For 16 crystals of three elements, the table gives the density, maximum zone-centre phonon frequency without LO shift, estimated Vickers hardness and mean nearest-neighbour distance. These are calculated values, obtained with PET-MAD-S 1.6 in UPET.

```
crystal          density (g/cm³)  max. phonon at Γ, no LO shift (cm⁻¹)  estimated Vickers hardness (GPa)  mean nearest-neighbour distance (Å)
In2AsP (Pm)                5.154                                313.26                               4.0                               2.5786
In5As2P3 (C2)              5.069                                322.41                               4.2                               2.5739
InBSb2 (P-4m2)             5.997                                509.35                               4.6                               2.4678
In2AsP (Pca2_1)            5.602                                312.83                               4.9                               2.5754
AlIn5P6 (P3m1)             4.388                                434.70                               4.9                               2.5047
Al4SbAs3 (Pmm2)            3.855                                372.94                               5.5                               2.4914
Al4GaAs5 (I-4)             4.003                                353.72                               6.0                               2.4583
Ga7Sb3P4 (Cm)              4.914                                357.95                               6.1                               2.4214
Al4AsP3 (Pmm2)             2.714                                434.38                               6.9                               2.3822
Al4AsP3 (P-4m2)            2.713                                469.28                               6.9                               2.3867
Al7AsP6 (Cm)               2.559                                442.94                               7.0                               2.3758
Al3Ga4P7 (R3m)             3.361                                472.98                               7.3                               2.3623
GaAlP2 (P-4m2)             3.230                                428.80                               7.3                               2.3654
AlGa2P3 (I-4m2)            3.530                                442.08                               7.3                               2.3627
GeSn5N8 (R-3m)             7.299                                774.38                              16.1                               2.0816
Ge3Sn3N8 (Imm2)            7.028                                844.93                              18.2                               1.9942
```

Of all the crystals listed, Ge3Sn3N8 has the highest estimated Vickers hardness (18.2 GPa) and In2AsP (Pm) the lowest (4.0 GPa). As a rule, the estimated Vickers hardness is lower where the mean nearest-neighbour distance is larger, with some exceptions. Compare In2AsP (Pca2_1) and InBSb2. The mean nearest-neighbour distance is larger for In2AsP (Pca2_1) (2.5754 Å against 2.4678 Å), but the estimated Vickers hardness of In2AsP (Pca2_1) is higher (4.9 GPa against 4.6 GPa), contrary to the trend. Taking only the 5 crystals that contain indium, the mean estimated Vickers hardness is 4.5 GPa. The remaining crystals average 8.6 GPa.